For this exercise, 12 crystals of three elements were calculated with LDA in GPAW, and the table gives their elastic constant C11, Debye temperature and Poisson's ratio.

\begin{tabular}{lrrr}
\hline
crystal & C11 (GPa) & elastic Debye temperature (K) & Poisson's ratio \\
\hline
MoSiGe (I4mm) & 372.1 & 627.8 & 0.1824 \\
TiCoP (half-Heusler) & 355.9 & 626.3 & 0.2702 \\
KNbO2 (P6\_3/mmc) & 348.8 & 623.6 & 0.2397 \\
ZrGeO4 (I-4m2) & 342.8 & 488.3 & 0.3652 \\
BaGeO3 (cubic perovskite) & 307.8 & 612.9 & 0.2070 \\
GaCuO2 (R-3m) & 276.4 & 484.1 & 0.3502 \\
TiGaNi2 (Heusler) & 238.6 & 397.5 & 0.3670 \\
TiInCu2 (Heusler) & 183.4 & 354.2 & 0.3357 \\
KLaO2 (R-3m) & 177.9 & 367.2 & 0.2775 \\
LiAlTe2 (R-3m) & 105.3 & 282.3 & 0.2099 \\
HgCdSe2 (P-4m2) & 84.4 & 164.5 & 0.3773 \\
NaLi2P (Heusler) & 79.9 & 555.8 & 0.2014 \\
\hline
\end{tabular}

Crystals with a higher Debye temperature mostly have a higher elastic constant C11 as well. A case that runs against it is NaLi2P, whose Debye temperature of 555.8 K exceeds the 354.2 K of TiInCu2, while its elastic constant C11 of 79.9 GPa is lower than the value for TiInCu2, 183.4 GPa.